For 9 crystals of space group Pm, the formation energy, density and mean nearest-neighbour distance given here come from PBE+D3(BJ) calculations run in GPAW 26.7.0.

```
crystal       formation energy (eV/atom)  density (g/cm³)  mean nearest-neighbour distance (Å)
ReW3Te6Se2                        -0.141              9.7                                2.656
Nb2Mo2Te3Se5                      -0.602              7.3                                2.603
W2Sn2Se7S                         -0.354              6.6                                2.542
W2Mo2Te5S3                        -0.445              8.2                                2.532
GeSnSe2S2                         -0.332              5.1                                2.526
W4Te3S5                           -0.578              8.9                                2.488
W3SnSe2S6                         -0.550              7.3                                2.449
Mo2SeS3                           -0.933              5.7                                2.417
SbAsF6                            -2.206              3.9                                1.881
```

A higher formation energy generally goes with a larger mean nearest-neighbour distance across these crystals. GeSnSe2S2 and Nb2Mo2Te3Se5 go against this tendency: GeSnSe2S2 has the higher formation energy (-0.332 eV/atom against -0.602 eV/atom), yet its mean nearest-neighbour distance is smaller (2.526 Å against 2.603 Å). The mean nearest-neighbour distance ranges from 1.881 Å for SbAsF6 to 2.656 Å for ReW3Te6Se2.